For 10 crystals that contain aluminium, the shear modulus, maximum zone-centre phonon frequency without LO shift, formation energy and bulk modulus were calculated with PET-OMat-S using UPET, and the results are collected in the table below.

| crystal | shear modulus (GPa) | max. phonon at Γ, no LO shift (cm⁻¹) | formation energy (eV/atom) | bulk modulus (GPa) |
|---|---|---|---|---|
| Al4SbAsP2 (Cm) | 38.9 | 414.4 | -0.43 | 67.6 |
| Al8As7P (Pmm2) | 40.4 | 410.8 | -0.50 | 69.1 |
| Al3Ga2Sb4P (R3m) | 30.3 | 408.4 | -0.19 | 51.6 |
| Al5Ni (P2/m) | 34.6 | 377.7 | -0.15 | 98.3 |
| Al4NiCu2Pt (Pmmm) | 44.0 | 369.2 | -0.51 | 140.2 |
| Y2AlGaPd8 (Cmmm) | 44.8 | 338.8 | -0.81 | 127.1 |
| Al5In3Bi2Sb4P2 (Cm) | 23.6 | 333.9 | -0.09 | 45.5 |
| AlGaNi2 (Heusler) | 56.7 | 296.1 | -0.51 | 155.9 |
| Al11In (Amm2) | 9.7 | 295.9 | 0.07 | 67.4 |
| Al3GaAu2 (Pmmm) | 21.5 | 282.3 | -0.12 | 80.5 |

The shear modulus and the formation energy broadly move in opposite directions: entries whose shear modulus is higher mostly have a formation energy that is lower. An exception is Al5Ni compared with Al3Ga2Sb4P: although the shear modulus of Al5Ni is higher (34.6 GPa against 30.3 GPa), its formation energy is higher (-0.15 eV/atom against -0.19 eV/atom). In terms of formation energy, Al11In (0.07 eV/atom) and Y2AlGaPd8 (-0.81 eV/atom) mark the two ends of the range.

Whether every one of these crystals can actually be made is not something these calculations show. Some are known only on paper.